This report covers 17 crystals of two elements. Their longitudinal speed of sound, elastic constant C12 and elastic constant C44 were obtained from rSCAN calculations carried out in VASP and are given in the following table.

```
crystal    structure  longitudinal speed of sound (km/s)  C12 (GPa)  C44 (GPa)
TiN        rock salt                                10.3     145.89      173.5
MgO        rock salt                                 9.9      96.75      160.6
TiPt3     Cu3Au type                                 4.9     203.97      147.1
VN         rock salt                                 9.6     178.40      140.0
ZrN        rock salt                                 8.1     114.95      128.2
TiPd3     Cu3Au type                                 5.6     155.73      119.8
SnO2          rutile                                 7.1     182.79      101.8
HfRu       CsCl type                                 5.1     110.81       85.6
Si2Ge       I4_1/amd                                 7.2      26.81       78.5
InN         wurtzite                                 5.7     114.86       54.9
GaAs     zinc blende                                 5.0      50.78       51.8
GaSb     zinc blende                                 4.2      34.57       51.5
HfPt       CsCl type                                 3.8     179.32       47.2
ZrAs       rock salt                                 5.7      33.51       41.0
PbS        rock salt                                 3.7      18.78       21.1
BaS        rock salt                                 4.4      16.62       19.4
BaTe       rock salt                                 3.3       9.16       12.2
```

The values of longitudinal speed of sound are bounded by those of TiN and BaTe, at 10.3 km/s and 3.3 km/s respectively. On the whole, elastic constant C44 and longitudinal speed of sound move in the same direction across the table, although individual crystals depart from this. TiPt3 and Si2Ge form an exception: the higher elastic constant C44 belongs to TiPt3 (147.1 GPa, compared with 78.5 GPa), whereas its longitudinal speed of sound (4.9 km/s) is lower than that of Si2Ge (7.2 km/s). The 4 crystals that contain nitrogen have a mean longitudinal speed of sound of 8.4 km/s, compared with 5.4 km/s for the others.